Below are the change in volume per atom and distance to the site's neighbours of 16 point defects in crystals that contain tellurium. All values come from rVV10 calculations run in the unnamed plane-wave code.

| crystal | crystal structure | defect | change in volume (%) | mean distance to neighbours (Å) |
|---|---|---|---|---|
| GeSb2Te2Se2 | R3m | Zn-doped, cell of 28 atoms | −1.424 | 2.967 |
| WMo3Te8 | P-6m2 | 4.17% Sb | −0.487 | 2.780 |
| Pb2Bi2Te5 | P-3m1 | 25% Ga | −2.668 | 2.858 |
| Sb2TeSe2 | R3m | As-doped, cell of 35 atoms | −0.719 | 2.985 |
| Ge4TeSeS2 | Pm | 12.5% N | −2.302 | 1.961 |
| Ta2W2TeS7 | P3m1 | Nb-doped, cell of 48 atoms | 0.510 | 2.629 |
| MoTeS | P3m1 | 8.33% N | −1.173 | 2.060 |
| Bi2Te3 | R-3m | Ge-doped, cell of 35 atoms | −1.444 | 3.118 |
| Sb2Te3 | R-3m | Y-doped, cell of 35 atoms | 0.488 | 3.116 |
| InSiTe3 | P-31m | S-doped, cell of 30 atoms | −1.480 | 2.153 |
| In3Te4 | R-3m | Cd-doped, cell of 28 atoms | −0.693 | 3.075 |
| Zn3In2Te6 | P3m1 | Cd-doped, cell of 33 atoms | −0.239 | 2.856 |
| SiTe2 | CdI2 type | Ni-doped, cell of 27 atoms | −1.752 | 2.653 |
| Ga4Te3S | Cm | Si-doped, cell of 32 atoms | −0.093 | 2.573 |
| GeBi4Te7 | P-3m1 | S-doped, cell of 36 atoms | −1.049 | 2.819 |
| SnSb2Te4 | R-3m | Al-doped, cell of 28 atoms | −1.749 | 3.016 |

Knowing the change in volume per atom of a crystal here says little about its distance to the site's neighbours.